### Crystals of space group Pmm2: calculated minimum direct gaps

For 7 crystals of space group Pmm2 we collect here the minimum direct gaps, obtained from calculations with PBE+D3 in CP2K. All structures were first relaxed with PBE and then used as they were. The mean atomic mass column needs no calculation, since it is fixed by the formula of each crystal.

```
crystal      minimum direct gap (eV)  mean atomic mass (u)
B4As3N                          0.19                    35
CsInSO                          0.39                    74
B4P3N                           0.77                    19
Zn3CdSe4                        0.85                    78
AlGa3As2P2                      1.07                    56
Na2Ag2BrCl3                     2.28                    56
Li2Ag2BrCl3                     2.46                    52
```

In this set, no crystal exceeds Li2Ag2BrCl3 in minimum direct gap (2.46 eV), and none falls below B4As3N (0.19 eV). In this table, the minimum direct gap and the mean atomic mass show no clear relation to each other.